# Crystals that contain silicon, volume per atom, shear modulus, maximum zone-centre phonon frequency without LO shift and band gap

Below are the volume per atom, shear modulus, maximum zone-centre phonon frequency without LO shift and band gap for 10 crystals that contain silicon. I computed every value with PBE+D3(BJ) in the unnamed plane-wave code.

```
crystal,volume per atom (Å³),shear modulus (GPa),"max. phonon at Γ, no LO shift (cm⁻¹)",band gap (eV)
ScInSiS (P3m1),23.92,22.54,321.59,0.000
SiGe5AsP5 (Cm),20.08,35.48,473.43,0.343
SiGeP2 (Cm),19.46,33.16,489.68,0.346
SiSeS (P3m1),19.30,31.49,516.37,0.598
SiPbS4 (P-4m2),23.39,15.43,557.97,0.540
SiSnS4 (P-4m2),22.93,16.68,578.43,1.223
TiSiS4 (P-4m2),21.51,16.74,608.96,0.712
SiGeS4 (P-4m2),21.27,19.44,615.23,1.384
Mg2SiSnO6 (R3),10.06,95.69,692.84,3.545
SiPbO3 (Cmcm),11.20,76.37,709.47,0.734
```

The volume per atom of ScInSiS, 23.92 Å³, is the largest volume per atom here, while that of Mg2SiSnO6, 10.06 Å³, is the smallest volume per atom. On the whole the shear modulus falls as the volume per atom rises, with some exceptions. One exception is ScInSiS: its volume per atom is larger than that of SiSnS4 (23.92 Å³ against 22.93 Å³), yet its shear modulus is higher (22.54 GPa against 16.68 GPa).

PBE+D3(BJ) tends to give band gaps smaller than the measured values.